## Comparison of crystals that contain oxygen by calculated net spin moment per atom, volume per atom and density

The table collects the calculated net spin moment per atom, volume per atom and density of 11 crystals that contain oxygen, obtained with PBEsol as implemented in VASP. The column of mean atomic masses is given by the formula of each crystal rather than by the calculations.

```
crystal    structure  net moment per atom (μB)  volume per atom (Å³)  density (g/cm³)  mean atomic mass (u)
GdGaO3           R3c                      1.40                11.250              8.1                  55.0
ZnFeO2         P-6m2                      1.01                11.393              5.6                  38.3
VCrO3            R3c                      1.00                 9.759              5.1                  30.2
NbMn2NiO6         R3                      0.90                10.286              5.8                  35.7
DyTaO4          P2/c                      0.83                12.199              9.2                  67.9
SrFeAgO3        P2/m                      0.50                14.471              5.7                  49.9
Ti2CdNiO6         R3                      0.20                10.703              5.6                  36.3
HfVO4         P2_1/c                      0.17                10.977              7.4                  48.9
Ba2HfVO6      P4/mmm                      0.10                13.099              7.6                  60.0
Hf2VRuO8        Cmm2                      0.07                11.156              7.9                  53.1
MnCrCdO4        C2/c                      0.00                11.415              5.9                  40.5
```

Values of the net spin moment per atom range from 0.00 μB for MnCrCdO4 to 1.40 μB for GdGaO3. When the crystals are compared by net spin moment per atom, no consistent pattern in the volume per atom emerges. A mean net spin moment per atom of 0.11 μB is obtained for the 3 crystals that contain hafnium, and one of 0.73 μB for the rest.